Calculations with PW91 in VASP give the densities of states near the Fermi level of the 9 crystals that contain nickel listed here. Before these calculations, the structures were relaxed with a different method, PBEsol. Unlike the other columns, the mean atomic mass is not calculated but taken from the formula of each crystal.

```
crystal      structure  DOS within 0.2 eV of the Fermi level (states/eV per atom)  mean atomic mass (u)
Ni3Sn2Te2         R-3m                                                       0.66                 95.53
Ni2Pd3PtSi3       Amm2                                                       0.22                 79.55
Ni3Cu3Sn2          R3m                                                       0.45                 75.52
CoNiRuGe6         Imm2                                                       0.44                 72.72
TiNiGe2         Pmn2_1                                                       0.42                 62.95
NiCu              Pmmn                                                       0.96                 61.12
CrNi3             R-3m                                                       1.52                 57.02
CoNiRuSi6         Imm2                                                       0.35                 43.02
NiSi2         fluorite                                                       0.29                 38.29
```

In this table, the mean atomic mass and the density of states near the Fermi level show no clear relation to each other. Among these crystals, the density of states near the Fermi level is highest for CrNi3 and lowest for Ni2Pd3PtSi3, at 1.52 states/eV per atom and 0.22 states/eV per atom respectively. Of the crystals listed, 3 contain silicon. Their mean density of states near the Fermi level is 0.29 states/eV per atom, while that of the others is 0.74 states/eV per atom.

Whether every one of these crystals can actually be made is not something these calculations reveal. Some are known only on paper.